Results for crystals that contain gallium: density and band gap

For this sheet I ran WC calculations in SIESTA on 13 crystals that contain gallium. The table gives the resulting density and band gap.

\begin{tabular}{lrrr}
\hline
crystal & structure & density (g/cm³) & band gap (eV) \\
\hline
GaCuS2 & I-42d & 4.4 & 1.0 \\
GaBPN & Pmn2\_1 & 4.4 & 0.9 \\
AlGaSbAs & Pm & 4.6 & 0.0 \\
Al2Ga3InAs2N4 & Cm & 5.4 & 0.0 \\
GaInSb2 & P3m1 & 5.5 & 0.0 \\
GaInSe3 & C2/m & 5.7 & 0.0 \\
Ga2Se3 & R-3c & 5.7 & 0.0 \\
GaCuTe2 & I-42d & 5.8 & 0.3 \\
Ga5InBi3As3 & P3m1 & 6.4 & 0.0 \\
Ti2GaMo & P4/mmm & 7.0 & 0.0 \\
ScGaBi2O6 & R3 & 8.1 & 2.8 \\
Lu2Ga3In3 & Pmm2 & 9.1 & 0.0 \\
GaCu6Sn & P-3m1 & 9.1 & 0.0 \\
\hline
\end{tabular}

In this table I find no clear relation between the band gap and the density.